The table below lists the calculated exciton binding energy and refractive index at 589 nm with excitons of 7 crystals that contain boron. All values were obtained with HSE06+BSE in VASP. Before these calculations, the structures had been relaxed with r2SCAN.

| crystal | structure | binding energy of the lowest direct exciton (eV) | refractive index at 589 nm, with excitons |
|---|---|---|---|
| CuBC4N4 | P-43m | 1.561 | 1.96 |
| AlBN2 | Pmc2_1 | 0.388 | 2.21 |
| AlBN2 | Pmn2_1 | 0.342 | 2.20 |
| NaBO2 | I-42d | 1.036 | 1.68 |
| SiBPN4 | R3 | 0.852 | 2.03 |
| ScBO3 | R-3c | 0.849 | 1.98 |
| AgBO2 | I-42d | 0.469 | 2.10 |

Of all the entries, CuBC4N4 reaches the largest exciton binding energy, 1.561 eV, whereas AlBN2 (Pmn2_1) shows the smallest, 0.342 eV. In general, the refractive index at 589 nm with excitons is lower where the exciton binding energy is larger, although the trend is not strict. Compare CuBC4N4 with NaBO2. The exciton binding energy is larger for CuBC4N4 (1.561 eV against 1.036 eV), but the refractive index at 589 nm with excitons of CuBC4N4 is higher (1.96 against 1.68).